# Density of states near the Fermi level and work function of films with (110) faces: calculated values

The density of states near the Fermi level and work function of 8 films with (110) faces are given below. These values come from calculations with WC in PySCF 2.15.1. Before these calculations, all structures had been relaxed with PBE.

| crystal | crystal structure | film | DOS within 0.2 eV of the Fermi level (states/eV per atom) | work function (eV) |
|---|---|---|---|---|
| NbAu(110) | – | 9 Å, Au at the surface | 0.9 | 4.725 |
| TaNb3(110) | Fm-3m | 9.4 Å | 1.4 | 4.935 |
| AlPt(110) | CsCl type | 19.7 Å | 0.3 | 4.895 |
| K(110) | bcc | 18.7 Å | 0.9 | 2.374 |
| Li2CuGe(110) | F-43m | 8.5 Å | 0.4 | 4.027 |
| CuAu(110) | P4/mmm | 6.1 Å | 0.3 | 5.107 |
| KPb2(110) | – | 11 Å, Pb at the surface | 1.4 | 4.367 |
| Nb(110) | – | 9 Å, Nb at the surface | 1.3 | 4.743 |

The work function ranges from 2.374 eV for K(110) to 5.107 eV for CuAu(110). So CuAu(110) has the largest value, and K(110) has the smallest. Plotting the density of states near the Fermi level against the work function would give a scattered picture. In this table the two show no clear connection. Compare TaNb3(110) and AlPt(110). Their work functions are nearly equal, 4.935 eV and 4.895 eV. Their densities of states near the Fermi level differ clearly, 1.4 states/eV per atom against 0.3 states/eV per atom.